**Calculated mean nearest-neighbour distance and surface energy of films with (100) faces**

Using MACE at the MACE-MPA-0 level, we obtain the mean nearest-neighbour distance and surface energy of 8 films with (100) faces, listed in the table.

```json
[
  {"crystal": "Li2MgZrO4(100)", "crystal structure": "I-4m2", "film": "10.5 Å", "mean nearest-neighbour distance (Å)": 2.081, "surface energy (J/m²)": 0.768},
  {"crystal": "HfO2(100)", "crystal structure": "P4_2/nmc", "film": "3.6 Å", "mean nearest-neighbour distance (Å)": 1.987, "surface energy (J/m²)": 0.903},
  {"crystal": "CoNiSiGe(100)", "crystal structure": "P2_1", "film": "13.7 Å", "mean nearest-neighbour distance (Å)": 2.346, "surface energy (J/m²)": 1.008},
  {"crystal": "IrWO4(100)", "crystal structure": "Cmmm", "film": "13.2 Å", "mean nearest-neighbour distance (Å)": 1.993, "surface energy (J/m²)": 1.088},
  {"crystal": "HfSnO4(100)", "crystal structure": "C2/m", "film": "5.3 Å", "mean nearest-neighbour distance (Å)": 2.068, "surface energy (J/m²)": 1.231},
  {"crystal": "NiPdSiGe(100)", "crystal structure": "Pmn2_1", "film": "6.9 Å", "mean nearest-neighbour distance (Å)": 2.366, "surface energy (J/m²)": 1.315},
  {"crystal": "MgSc2Ga2(100)", "crystal structure": "P4/mbm", "film": "3.6 Å", "mean nearest-neighbour distance (Å)": 2.780, "surface energy (J/m²)": 1.320},
  {"crystal": "NiCu6(100)", "crystal structure": "C2/m", "film": "12.4 Å", "mean nearest-neighbour distance (Å)": 2.510, "surface energy (J/m²)": 1.475}
]
```

The mean nearest-neighbour distance spans from 1.987 Å for HfO2(100) to 2.780 Å for MgSc2Ga2(100). The table shows a tendency for the surface energy to increase with the mean nearest-neighbour distance. Li2MgZrO4(100) departs from this tendency. Its mean nearest-neighbour distance is larger than that of IrWO4(100) (2.081 Å against 1.993 Å), but its surface energy is lower (0.768 J/m² against 1.088 J/m²).